Computed density and volume per atom in crystals of space group P2

We calculated the density and volume per atom of 13 crystals of space group P2 with PET-OMat-S in UPET and give the results in the table. Unlike the other columns, the mean atomic mass comes from the formula, not from the calculations.

```
crystal       density (g/cm³)  volume per atom (Å³)  mean atomic mass (u)
CrMoSb4                   7.5                  23.4                   106
Mn2Fe2Ni7Pt5             13.0                  12.9                   100
HfMn3Fe3Ge6               8.7                  14.0                    73
HfTiSi2Ge2                7.3                  16.2                    71
Ti4TaSiGe6                7.2                  16.1                    70
TaNbWSi6                  8.1                  14.3                    70
Zn6TeSe3S2                5.4                  21.1                    68
LuScTa2O8                 8.0                  12.3                    59
HfSn3O8                   7.4                  12.4                    55
HfV2WO8                   6.3                  13.0                    49
MgZnTe2O8                 5.7                  11.6                    39
TiV2WO8                   5.8                  11.0                    38
HfTiV2O8                  5.2                  12.2                    38
```

In most cases a crystal whose mean atomic mass is higher than another's also has a volume per atom that is larger. This does not hold for Mn2Fe2Ni7Pt5 against Zn6TeSe3S2. With 100 u its mean atomic mass is higher than the 68 u of Zn6TeSe3S2, but its volume per atom is smaller: 12.9 Å³ compared with 21.1 Å³. The 6 crystals that contain oxygen have a mean volume per atom of 12.1 Å³, the others one of 16.9 Å³.